Defect formation energy and outward shift of the neighbours for a set of point defects in crystals that contain oxygen

The table below lists the defect formation energy and outward shift of the neighbours of 11 point defects in crystals that contain oxygen, calculated with SevenNet-l3i5 in SevenNet.

| crystal | crystal structure | defect | defect formation energy (eV) | mean outward shift of neighbours (Å) |
|---|---|---|---|---|
| Mg2TiGeO6 | R3 | Mg-on-Ge antisite, cell of 40 atoms | 1.2 | 0.130 |
| MgO | R-3m | O vacancy, −2.4% biaxial strain in the (111) plane, cell of 31 atoms | 1.8 | 0.011 |
| MgZnCd2O4 | P3m1 | O vacancy (next to 4 Cd), cell of 31 atoms | 2.2 | −0.284 |
| HfNbO4 | P-4m2 | Nb vacancy, cell of 23 atoms | 2.6 | 0.409 |
| SnSiO4 | Cmmm | Sn-on-Si antisite, cell of 24 atoms | 3.3 | 0.188 |
| MgZn3O4 | P3m1 | Zn vacancy (site 4 of 6), cell of 47 atoms | 5.0 | 0.385 |
| K2TaNbO6 | Fm-3m | O vacancy, cell of 29 atoms | 5.3 | 0.085 |
| Ba2TaBiO6 | R-3 | Ba vacancy, cell of 39 atoms | 5.9 | 0.365 |
| ZrO2 | P4_2/nmc | Zr vacancy, cell of 23 atoms | 5.9 | 0.095 |
| Hf2SiGeO8 | I-4 | Ge-on-Hf antisite (site 2 of 2), cell of 24 atoms | 8.4 | −0.021 |
| LuPO4 | I4_1/amd | Lu vacancy, cell of 35 atoms | 15.0 | 0.074 |

Of the crystals in the table, the Lu vacancy in LuPO4 has the highest defect formation energy (15.0 eV) and the Mg-on-Ge antisite in Mg2TiGeO6 the lowest (1.2 eV). For these crystals, knowing the defect formation energy gives little indication of the outward shift of the neighbours. The 4 crystals that contain magnesium have a mean defect formation energy of 2.5 eV, the remaining ones a mean of 6.6 eV. The energies listed are those of neutral defects, referenced to atoms exchanged with the pure elements.